Work function and density of states near the Fermi level for a set of films that contain vanadium

The values of work function and density of states near the Fermi level in this table are calculated, not measured. They come from vdW-DF-cx runs in SIESTA for 9 films that contain vanadium. All calculations start from structures that had been relaxed with PBEsol.

```
crystal,crystal structure,film,work function (eV),DOS within 0.2 eV of the Fermi level (states/eV per atom)
VPt3(100),I4/mmm,5.8 Å,4.96,1.11
VCrSe2(10-10),P-3m1,6.3 Å,4.46,0.80
VReSi4(100),–,"8 Å, Si at the surface",4.46,0.66
VIr(110),P4/mmm,9.6 Å,4.52,1.12
Ti2VSi2Ge(001),–,"9 Å, V at the surface",4.19,0.93
TaV2MoC4(010),C2/m,4.5 Å,4.25,0.68
VO2(001),P4_2/mnm,5.6 Å,4.71,0.47
NbVS4(010),Cmmm,16.6 Å,5.35,0.61
VMoC2(10-10),R-3m,4.3 Å,4.35,0.54
```

No clear link between density of states near the Fermi level and work function appears here. NbVS4(010) has the largest work function in the table, at 5.35 eV. Ti2VSi2Ge(001) has the smallest, at 4.19 eV.